Table of surface energy and mean nearest-neighbour distance for films with (100) faces

For 9 films with (100) faces I calculated the surface energy and mean nearest-neighbour distance with MACE-MPA-0, running the calculations in MACE. The table lists the results.

```
crystal         crystal structure    film  surface energy (J/m²)  mean nearest-neighbour distance (Å)
HfTiO4(100)                 I-4m2   7.8 Å                   0.65                                1.919
NbWMo(100)                   Fmm2   6.4 Å                   3.18                                2.628
CoCu(100)                    C2/m  20.6 Å                   1.57                                2.438
VMnSi4(100)                  C2/m   7.5 Å                   1.53                                2.431
SrCaSb(100)                I4/mmm  12.1 Å                   0.55                                3.311
ThAgPO(100)                P4/nmm   9.9 Å                   1.32                                2.419
Ga3In2As5(100)                 C2   4.6 Å                   0.69                                2.577
ZrGe(100)                    Pnma   7.0 Å                   1.90                                2.664
AlGa2As3(100)                Imm2   8.1 Å                   0.59                                2.463
```

In this table NbWMo(100) reaches the highest surface energy, 3.18 J/m², while SrCaSb(100) has the lowest surface energy, 0.55 J/m². I could not find a clear link between the mean nearest-neighbour distance and the surface energy in these data. NbWMo(100) and ZrGe(100) have nearly the same mean nearest-neighbour distance (2.628 Å and 2.664 Å), but clearly different surface energy: 3.18 J/m² against 1.90 J/m².